Band gaps in a set of crystals of four elements

Here we look at 6 crystals of four elements. Their band gaps were calculated with WC in SIESTA 5.4.2 and are given in the table. All structures used here had first been relaxed with PBE. Note for the mean atomic mass: it comes from the formula alone, not from the calculations.

```
crystal      structure  mean atomic mass (u)  band gap (eV)
MgCd2Te2Se        P3m1                    97          0.786
Zr2HfSiO8          I-4                    43          3.953
CsK3Hg4Sb4        P2/m                   128          0.000
Cs2InCuI6        Fm-3m                   121          0.000
ZrTaCoSi2        I-4m2                    77          0.000
Al2Ga2Se3S3         P1                    53          1.610
```

Crystals with a larger band gap mostly have a lower mean atomic mass. MgCd2Te2Se and ZrTaCoSi2 go against this. Although MgCd2Te2Se has the larger band gap of the two, 0.786 eV against 0.000 eV, its mean atomic mass is higher, 97 u against 77 u.

The band gaps here come from WC, which usually gives smaller values than those measured.